## Results for crystals of space group P-3m1 that contain selenium: lattice parameter a, formation energy and density of states near the Fermi level

We report the lattice parameter a, formation energy and density of states near the Fermi level of 8 crystals of space group P-3m1 that contain selenium. All values were computed with rev-vdW-DF2 in VASP.

\begin{tabular}{lrrr}
\hline
crystal & a (Å) & formation energy (eV/atom) & DOS within 0.2 eV of the Fermi level (states/eV per atom) \\
\hline
TiMoSe4 & 3.38 & -0.7874 & 0.4 \\
TiTaSe4 & 3.49 & -0.9746 & 0.5 \\
HfTaSe4 & 3.61 & -1.0434 & 0.4 \\
ZrTaSe4 & 3.62 & -1.0494 & 0.4 \\
TaPtSe4 & 3.62 & -0.5482 & 0.4 \\
HfPt2Se6 & 3.75 & -0.6947 & 0.1 \\
GeSnSe4 & 3.76 & -0.2142 & 0.3 \\
ZrPt2Se6 & 3.76 & -0.7052 & 0.2 \\
\hline
\end{tabular}

In most cases, the crystals with a larger lattice parameter a have a lower density of states near the Fermi level. GeSnSe4 and HfPt2Se6 run against this trend. GeSnSe4 has the larger lattice parameter a (3.76 Å against 3.75 Å). Yet its density of states near the Fermi level is higher (0.3 states/eV per atom against 0.1 states/eV per atom).

TiTaSe4 has the highest density of states near the Fermi level in the table, at 0.5 states/eV per atom. HfPt2Se6 has the lowest, at 0.1 states/eV per atom. HfPt2Se6 and GeSnSe4 nearly match in lattice parameter a (3.75 Å against 3.76 Å). In density of states near the Fermi level they differ clearly (0.1 states/eV per atom against 0.3 states/eV per atom). Averaged over the 4 crystals that contain tantalum, the density of states near the Fermi level is 0.4 states/eV per atom. The other crystals give a mean of 0.2 states/eV per atom.